This table reports calculated formation energy, volume per atom and density for 11 crystals that contain hafnium. The calculations were made with HSE06 in the unnamed code.

| crystal | structure | formation energy (eV/atom) | volume per atom (Å³) | density (g/cm³) |
|---|---|---|---|---|
| ZrHfPb4 | P-1 | -0.04 | 25.02 | 12.149 |
| HfAu7Pt | Imm2 | -0.21 | 17.60 | 18.374 |
| HfMoSi | Fmmm | -0.49 | 16.05 | 10.433 |
| Hf6Ta2Si2GeC | C2 | -0.53 | 17.12 | 12.716 |
| HfCuN2 | I4_1/amd | -0.67 | 11.44 | 9.799 |
| HfNb5B4 | P4/m | -0.71 | 12.82 | 8.892 |
| ZrHfTa2Si2 | Fmm2 | -0.75 | 17.22 | 11.052 |
| Hf3AlN | Cmcm | -1.01 | 16.69 | 11.474 |
| Hf2CN4 | P-3m1 | -1.17 | 12.30 | 8.194 |
| HfTaCN | R3m | -1.20 | 11.36 | 14.085 |
| HfTi2VN4 | Pmm2 | -1.52 | 9.69 | 8.169 |

Crystals with a larger volume per atom mostly have a higher formation energy as well. ZrHfTa2Si2 does not fit this tendency: its volume per atom is larger than that of HfMoSi (17.22 Å³ against 16.05 Å³), yet its formation energy is lower (-0.75 eV/atom against -0.49 eV/atom). Hf3AlN and HfCuN2 also depart from the tendency. Although the volume per atom of Hf3AlN is larger, at 16.69 Å³ compared with 11.44 Å³ for HfCuN2, its formation energy (-1.01 eV/atom) is lower than that of HfCuN2 (-0.67 eV/atom). ZrHfPb4 has the highest formation energy in the table, at -0.04 eV/atom, while HfTi2VN4 has the lowest, at -1.52 eV/atom.